With LDA+U in SIESTA 5.4.2, the maximum zone-centre phonon frequency without LO shift, mean nearest-neighbour distance, minimum direct gap and minimum optical phonon frequency were calculated for 7 crystals of four elements. The table collects the results.

| crystal | max. phonon at Γ, no LO shift (cm⁻¹) | mean nearest-neighbour distance (Å) | minimum direct gap (eV) | min. optical phonon at Γ (cm⁻¹) |
|---|---|---|---|---|
| TiPbBi2O6 (R3) | 609.82 | 2.092 | 2.2 | 89.50 |
| AlInCu2O4 (P-3m1) | 772.82 | 1.883 | 1.9 | 36.34 |
| ZrTiPb2O6 (Pmm2) | 741.52 | 2.054 | 2.5 | 20.72 |
| CaPbC2O6 (R-3) | 1457.76 | 1.519 | 4.2 | −39.53 |
| ZrTiPb2O6 (I4/m) | 809.10 | 2.104 | 2.3 | −58.95 |
| Ba2CdWO6 (Fm-3m) | 865.32 | 2.144 | 3.3 | −95.84 |
| TiSnPb2O6 (Fm-3m) | 824.49 | 2.128 | 2.6 | −156.11 |

Across the table, a larger minimum direct gap is mostly found in crystals whose maximum zone-centre phonon frequency without LO shift is higher. One exception is AlInCu2O4: its maximum zone-centre phonon frequency without LO shift is higher than that of TiPbBi2O6 (772.82 cm⁻¹ against 609.82 cm⁻¹), yet its minimum direct gap is smaller, at 1.9 eV against 2.2 eV. Averaged over the 4 crystals that contain titanium, the minimum direct gap is 2.4 eV, against 3.1 eV for the rest.

Imaginary phonon frequencies are listed as negative numbers in this table. Any such entry shows that the structure is unstable as given.